## Results for films that contain indium: ionisation energy, electron affinity and minimum direct gap

The table lists the ionisation energy, electron affinity and minimum direct gap of 16 films that contain indium, calculated with HSE06@PBE in GPAW 26.7.0. The crystal structures were relaxed beforehand with PBE.

| crystal | crystal structure | film | ionisation energy (eV) | electron affinity (eV) | minimum direct gap (eV) |
|---|---|---|---|---|---|
| In2Ge2O7(110) | C2/m | 5.3 Å | 8.808 | 5.6 | 3.33 |
| In2S3(10-11) | R-3c | 5.5 Å | 6.841 | 4.5 | 2.38 |
| Ga2InN3(010) | Imm2 | 15.0 Å | 6.615 | 4.9 | 1.67 |
| In2Se3(100) | Imm2 | 8.3 Å | 6.587 | 4.2 | 2.41 |
| In2SeS(100) | Pmn2_1 | 8.2 Å | 6.280 | 4.2 | 2.05 |
| AlInP2(11-20) | R3m | 4.1 Å | 6.205 | 3.4 | 2.90 |
| Al2InN3(11-20) | P3m1 | 8.1 Å | 6.036 | 3.9 | 2.13 |
| AlIn2N3(100) | Cmc2_1 | 10.3 Å | 5.996 | 4.2 | 1.79 |
| AlGaInN3(11-20) | P3m1 | 4.9 Å | 5.977 | 4.3 | 1.73 |
| InAlN2(11-20) | P3m1 | 5.0 Å | 5.936 | 4.3 | 1.68 |
| AlGaIn2P4(11-20) | P3m1 | 8.1 Å | 5.934 | 3.5 | 2.44 |
| AlIn2AsP2(11-20) | P3m1 | 4.2 Å | 5.932 | 3.3 | 2.69 |
| CsInI2(10-10) | P-3m1 | 4.5 Å | 5.550 | 2.5 | 3.01 |
| InP(10-10) | wurtzite | 14.5 Å | 5.530 | 4.1 | 1.46 |
| GaIn5P6(10-10) | P31m | 18.7 Å | 5.513 | 3.9 | 1.60 |
| InBSbP(11-20) | P3m1 | 7.9 Å | 4.983 | 3.7 | 1.57 |

The electron affinity is largest for In2Ge2O7(110) and smallest for CsInI2(10-10), with values of 5.6 eV and 2.5 eV. Crystals with a larger electron affinity mostly have a higher ionisation energy as well. InP(10-10) goes against this tendency. Its electron affinity is larger than that of AlInP2(11-20) (4.1 eV against 3.4 eV), yet its ionisation energy is lower (5.530 eV against 6.205 eV).